# A table of films that contain fluorine: band gap, mean nearest-neighbour distance and ionisation energy

For each of 12 films that contain fluorine, the table gives the band gap, mean nearest-neighbour distance and ionisation energy, computed with r2SCAN using the unnamed code.

| crystal | crystal structure | film | band gap (eV) | mean nearest-neighbour distance (Å) | ionisation energy (eV) |
|---|---|---|---|---|---|
| CaZnBiF(100) | P4/nmm | 8.4 Å | 0.357 | 2.454 | 2.799 |
| Ca2SF2(11-20) | P-3m1 | 9.7 Å | 3.556 | 2.381 | 4.772 |
| MoBiF6(10-10) | R-3 | 4.9 Å | 1.977 | 2.067 | 5.383 |
| RbF(001) | rock salt | 8.6 Å | 5.679 | 2.787 | 6.078 |
| SrF2(110) | fluorite | 6.1 Å | 6.061 | 2.445 | 6.608 |
| CaF2(311) | fluorite | 16.3 Å | 6.611 | 2.267 | 7.674 |
| Li2ClF(11-20) | P3m1 | 14.2 Å | 6.191 | 1.944 | 7.679 |
| LiCu2F5(001) | Cmcm | 9.7 Å | 0.805 | 1.867 | 7.800 |
| K2NaAlF6(110) | Fm-3m | 11.5 Å | 6.425 | 2.024 | 7.872 |
| Cs2SiF6(110) | Fm-3m | 9.4 Å | 7.396 | 2.005 | 8.207 |
| K2SiF6(110) | Fm-3m | 11.4 Å | 7.954 | 1.930 | 8.749 |
| GaInF6(11-20) | R-3 | 12.9 Å | 4.085 | 1.889 | 10.125 |

The mean nearest-neighbour distance spans the range from 1.867 Å for LiCu2F5(001) to 2.787 Å for RbF(001). On the whole, crystals with a larger mean nearest-neighbour distance have a lower ionisation energy, though the rule is not strict. One pair that breaks the pattern is RbF(001) and Ca2SF2(11-20). Although RbF(001) has a larger mean nearest-neighbour distance (2.787 Å, compared with 2.381 Å for Ca2SF2(11-20)), its ionisation energy is higher (6.078 eV, compared with 4.772 eV). The same thing happens with SrF2(110) and MoBiF6(10-10), whose mean nearest-neighbour distances are 2.445 Å and 2.067 Å respectively. Despite the larger mean nearest-neighbour distance, SrF2(110) ends up with an ionisation energy of 6.608 eV, which is higher than the 5.383 eV of MoBiF6(10-10). With a mean nearest-neighbour distance of 2.454 Å, CaZnBiF(100) nearly matches SrF2(110) at 2.445 Å, yet the two part company on ionisation energy, with 2.799 eV and 6.608 eV.